### Computed Fermi velocity and density of states near the Fermi level of crystals of two elements

The table lists the Fermi velocity and density of states near the Fermi level of 13 crystals of two elements, which we calculate with r2SCAN in VASP 6.6.1. We take the crystal structures as relaxed with PBE and do not relax them again. The column for mean atomic mass follows directly from each formula and involves no calculation of the crystal.

\begin{tabular}{lrrr}
\hline
crystal & mean atomic mass (u) & mean Fermi velocity (×10⁵ m/s) & DOS within 0.2 eV of the Fermi level (states/eV per atom) \\
\hline
FeN (zinc blende) & 34.9 & 4.029 & 0.6 \\
Na3Sb (Pmm2) & 47.7 & 6.919 & 0.3 \\
Fe3Ni (Cu3Au type) & 56.6 & 3.025 & 1.0 \\
TiNb (R-3m) & 70.4 & 4.158 & 1.5 \\
CuSe (P4\_2/mmc) & 71.3 & 7.214 & 0.4 \\
Cu3Rh (R-3m) & 73.4 & 4.330 & 0.7 \\
NiPd (P4/nmm) & 82.6 & 3.728 & 0.8 \\
RhGe (CsCl type) & 87.8 & 3.651 & 1.1 \\
RuMo (R-3m) & 98.5 & 5.751 & 1.0 \\
WN (NiAs type) & 98.9 & 8.271 & 0.4 \\
RhMo (R-3m) & 99.4 & 6.121 & 0.9 \\
TaW2 (Fmmm) & 182.9 & 7.469 & 0.5 \\
TlBi2 (P6/mmm) & 207.4 & 10.459 & 0.5 \\
\hline
\end{tabular}

The Fermi velocity reaches its maximum for TlBi2 (10.459 ×10⁵ m/s) and its minimum for Fe3Ni (3.025 ×10⁵ m/s). Where the Fermi velocity is higher, the density of states near the Fermi level is usually lower.

An exception is TlBi2, whose Fermi velocity of 10.459 ×10⁵ m/s is higher than that of Na3Sb (6.919 ×10⁵ m/s), while its density of states near the Fermi level, 0.5 states/eV per atom, is higher than that of Na3Sb, 0.3 states/eV per atom. A similar exception appears for RuMo and FeN: the Fermi velocity of RuMo is higher than that of FeN (5.751 ×10⁵ m/s against 4.029 ×10⁵ m/s), but the density of states near the Fermi level of RuMo is higher (1.0 states/eV per atom against 0.6 states/eV per atom).